## Mean nearest-neighbour distance and formation energy for crystals that contain aluminium

The mean nearest-neighbour distance and formation energy given here for 12 crystals that contain aluminium come from PBEsol calculations in VASP.

<table>
<tr><th>crystal</th><th>structure</th><th>mean nearest-neighbour distance (Å)</th><th>formation energy (eV/atom)</th></tr>
<tr><td>Sc2Al3B3N8</td><td>Pm</td><td>1.72</td><td>-1.18</td></tr>
<tr><td>LiZnAlF6</td><td>P312</td><td>1.86</td><td>-3.02</td></tr>
<tr><td>ScZn4AlO7</td><td>P6_3/mmc</td><td>1.95</td><td>-2.21</td></tr>
<tr><td>Be2AlCuS4</td><td>I-42m</td><td>2.16</td><td>-0.94</td></tr>
<tr><td>Y2Al2Ga3N7</td><td>R3m</td><td>2.16</td><td>-0.85</td></tr>
<tr><td>Li3AlGa2S5O</td><td>Cm</td><td>2.29</td><td>-1.18</td></tr>
<tr><td>Al2Sb4As3N3</td><td>P3m1</td><td>2.34</td><td>0.15</td></tr>
<tr><td>Al2Ga4As5P</td><td>P1</td><td>2.41</td><td>-0.36</td></tr>
<tr><td>Al5Sb2P3</td><td>I-4m2</td><td>2.45</td><td>-0.32</td></tr>
<tr><td>AlGa4SbAs4</td><td>I-4m2</td><td>2.48</td><td>-0.28</td></tr>
<tr><td>Sc2Ta2Al3</td><td>P6/mmm</td><td>2.70</td><td>-0.33</td></tr>
<tr><td>Al12Mo</td><td>Im-3</td><td>2.71</td><td>-0.11</td></tr>
</table>

- The formation energy is highest for Al2Sb4As3N3 and lowest for LiZnAlF6, at 0.15 eV/atom and -3.02 eV/atom.
- Where the formation energy is higher, the mean nearest-neighbour distance is mostly larger as well.
- The tendency fails for Al2Sb4As3N3 compared with Sc2Ta2Al3: formation energy 0.15 eV/atom against -0.33 eV/atom, yet mean nearest-neighbour distance 2.34 Å against 2.70 Å, so its mean nearest-neighbour distance is smaller despite its higher formation energy.
- Crystals that contain antimony (3 in the table) average -0.15 eV/atom in formation energy, the remaining ones -1.13 eV/atom.